## Band gaps of crystals that contain scandium

For 16 crystals that contain scandium, band gaps were computed. The method was PBEsol, and the program was SIESTA. The table shows the results. Before these calculations, the structures had been relaxed with PBE. No calculation is needed for the mean atomic mass. The formula gives it. These calculations do not show whether all of these crystals can be made. Some exist only on paper.

| crystal | band gap (eV) | mean atomic mass (u) |
|---|---|---|
| Sc4GaIn (P-6m2) | 0.000 | 60.7 |
| ScHf2V (Pmm2) | 0.000 | 113.2 |
| ScHfCo2 (Pm-3m) | 0.000 | 85.3 |
| ScZr3GaIn (P3m1) | 0.000 | 83.9 |
| La2ScTiO6 (P4/mmm) | 0.000 | 46.7 |
| ScNbGe2 (Pmn2_1) | 0.000 | 70.8 |
| SrSc2Si2 (P4mm) | 0.339 | 46.7 |
| Lu2ScInN4 (R3m) | 0.545 | 70.7 |
| ScInN2 (Amm2) | 0.813 | 46.9 |
| Sc2Zn2CdO6 (R3m) | 1.310 | 39.0 |
| ScAlO3 (cubic perovskite) | 1.430 | 24.0 |
| Ba2ScTaO6 (Amm2) | 1.499 | 59.7 |
| YScO3 (I4/mcm) | 2.936 | 36.4 |
| ScAl3N4 (P-43m) | 3.129 | 22.7 |
| ScTaO4 (P2_1/c) | 3.590 | 48.3 |
| Sc2TiSiO7 (Cm) | 3.951 | 25.3 |

Of the crystals in the table, 7 contain oxygen. Mean band gap of this group: 2.102 eV. Mean band gap of the others: 0.536 eV. Crystals with a larger band gap mostly have a lower mean atomic mass. Compare Lu2ScInN4 and La2ScTiO6. For Lu2ScInN4, the band gap is 0.545 eV, for La2ScTiO6 it is 0.000 eV. So the band gap of Lu2ScInN4 is larger. But the mean atomic mass of Lu2ScInN4, 70.7 u, is higher than that of La2ScTiO6, 46.7 u.